We calculated density and Young's modulus for 10 crystals that contain hafnium. All values come from LDA calculations carried out in the unnamed plane-wave code.

| crystal | density (g/cm³) | Young's modulus (GPa) |
|---|---|---|
| BaSrHf2O6 (Fm-3m) | 8.2 | 276.3 |
| HfTiTaN3 (P-3m1) | 12.2 | 454.5 |
| ZrHfC (Pmn2_1) | 9.8 | 229.9 |
| HfN (rock salt) | 14.3 | 448.6 |
| HfSnPb2O6 (C2/m) | 10.1 | 202.2 |
| HfPbO3 (cubic perovskite) | 10.6 | 243.5 |
| CaHfNi2C2 (P-4m2) | 7.3 | 165.1 |
| ZrHfAs3Se (P4mm) | 8.6 | 175.4 |
| HfWO4 (Cmmm) | 10.2 | 200.3 |
| Hf3TiN4 (Pm-3m) | 12.4 | 461.3 |

- As a rule, though not without exceptions, the Young's modulus is higher for crystals whose density is higher.
- The comparison of HfWO4 with BaSrHf2O6 runs against the tendency: the density of HfWO4 is higher (10.2 g/cm³ against 8.2 g/cm³), whereas its Young's modulus is lower (200.3 GPa against 276.3 GPa).
- The highest density in the table belongs to HfN (14.3 g/cm³), the lowest to CaHfNi2C2 (7.3 g/cm³).

Measured volumes are usually slightly larger than those calculated with LDA, so the calculated densities tend to be slightly too high.